## Minimum direct gap and effective electron mass of crystals of four elements

For 15 crystals of four elements we have calculated the minimum direct gap and effective electron mass with PBE+D3(BJ), using VASP, and the results are collected in the following table. Before these calculations were made, the crystal structures had been relaxed with a different method, PBEsol. We should add that the mean atomic mass does not come from the calculations, since it is fixed by the chemical formula alone.

| crystal | structure | minimum direct gap (eV) | mean atomic mass (u) | electron mass (mₑ) |
|---|---|---|---|---|
| ZnCdTeSe | Pmm2 | 0.671 | 96.1 | 0.073 |
| KLaSn2O6 | P4/mmm | 2.046 | 51.1 | 0.213 |
| AlInHgTe4 | I-4 | 1.040 | 121.8 | 0.105 |
| Al2Ga3InAs6 | P31m | 0.481 | 69.0 | 0.048 |
| MgCd2HgTe4 | Cm | 0.752 | 120.0 | 0.073 |
| ZnCdSnO4 | Imma | 0.556 | 51.5 | 0.184 |
| Zn3Hg2SeS4 | R3m | 0.551 | 80.5 | 0.082 |
| AlIn2Sb2P | Cm | 0.348 | 88.5 | 0.042 |
| Zn4TeSeS2 | P3m1 | 0.448 | 66.5 | 0.132 |
| MgZnSi2O6 | R3 | 4.797 | 24.2 | 0.387 |
| CsRbPb2Cl6 | P4/mmm | 1.948 | 84.5 | 0.261 |
| CsRbPb2Br6 | P4/mmm | 1.515 | 111.2 | 0.200 |
| Al2GaInN4 | P-42m | 1.935 | 36.8 | 0.209 |
| CsRbPb2I6 | P4/mmm | 1.226 | 139.4 | 0.156 |
| AlGaInN3 | Cm | 1.304 | 42.3 | 0.163 |

We can see a general tendency here: where the minimum direct gap is larger, the effective electron mass is mostly larger as well. ZnCdTeSe is one case that doesn't fit. Its minimum direct gap of 0.671 eV is larger than the 0.448 eV of Zn4TeSeS2. Its effective electron mass of 0.073 mₑ is smaller than the 0.132 mₑ of Zn4TeSeS2. We see the same kind of departure in AlInHgTe4 and ZnCdSnO4. Of the two, AlInHgTe4 has the larger minimum direct gap, with 1.040 eV against 0.556 eV for ZnCdSnO4, and yet the effective electron mass of AlInHgTe4, 0.105 mₑ, is smaller than that of ZnCdSnO4, 0.184 mₑ.